All change in volume per atom and distance to the site's neighbours values for the 6 point defects in crystals that contain nitrogen below were calculated in SevenNet at the SevenNet-0 level.

```
crystal	crystal structure	defect	change in volume (%)	mean distance to neighbours (Å)
Ga3In2N5	R3m	12.5% Sn	-0.342	2.080
MgMnMo2N4	P-3m1	25% C	-0.026	2.106
Li2PNO6	R32	Mg-doped, cell of 40 atoms	-0.674	2.130
Si2N2O	Cmc2_1	Cd-doped, cell of 40 atoms	3.467	2.142
ZrHfN2	P-6m2	O-doped, cell of 36 atoms	-0.035	2.330
ZrN	rock salt	3.7% Ru	-0.328	2.416
```

The distance to the site's neighbours and the change in volume per atom show no clear relation to each other in this table. The change in volume per atom ranges from -0.674 % for Mg-doped Li2PNO6 up to 3.467 % for Cd-doped Si2N2O.